Using CP2K 2026.2 at the PBE level, I obtained the change in volume per atom and distance to the site's neighbours of 16 indium-doped crystals, as listed below.

```
crystal   crystal structure                                                             defect  change in volume (%)  mean distance to neighbours (Å)
GeO2               P4_2/mnm                                         In-doped, cell of 24 atoms                 5.357                             2.11
SiGe5                    R3                                         In-doped, cell of 24 atoms                 2.495                             2.62
HgZnTe2                 R3m                                         In-doped, cell of 28 atoms                 2.438                             2.95
MgZnO2               P4/mmm  In-doped, +3% biaxial strain in the (001) plane, cell of 32 atoms                 2.384                             2.24
YGa3N4                 P3m1                                         In-doped, cell of 32 atoms                 2.038                             2.18
SiGe               wurtzite                                         In-doped, cell of 36 atoms                 1.642                             2.59
Ge                 P6_3/mmc                                         In-doped, cell of 36 atoms                 1.146                             2.62
Si3Ge                  Pmm2  In-doped, +1% biaxial strain in the (100) plane, cell of 32 atoms                 1.127                             2.55
Cd2TeSe               P-4m2                                         In-doped, cell of 32 atoms                 1.043                             2.85
AlAs            zinc blende                                         In-doped, cell of 54 atoms                 0.850                             2.63
LiHgP                   R3m  In-doped, +3% biaxial strain in the (111) plane, cell of 24 atoms                 0.530                             2.67
SnTe                 I4/mmm  In-doped, +1% biaxial strain in the (001) plane, cell of 32 atoms                -0.116                             3.20
PbS               rock salt                                         In-doped, cell of 32 atoms                -0.841                             2.93
ZnHg2Te3                 C2                                         In-doped, cell of 24 atoms                -1.517                             2.94
SnPbSeS                 R3m                                         In-doped, cell of 28 atoms                -1.607                             3.03
SnPbTeS                 R3m                                         In-doped, cell of 28 atoms                -2.627                             3.00
```

In this table In-doped SnTe has the largest distance to the site's neighbours, 3.20 Å, and In-doped GeO2 the smallest, 2.11 Å. In most cases, the crystal with the larger change in volume per atom has the smaller distance to the site's neighbours. Not every pair follows this. For In-doped HgZnTe2 the change in volume per atom is 2.438 % and for In-doped Si3Ge it is 1.127 %, so In-doped HgZnTe2 has the larger change in volume per atom, yet the distance to the site's neighbours of In-doped HgZnTe2, 2.95 Å, is larger than that of In-doped Si3Ge, 2.55 Å. Averaged over the 3 crystals that contain tin, the distance to the site's neighbours is 3.08 Å. The remaining crystals average 2.61 Å.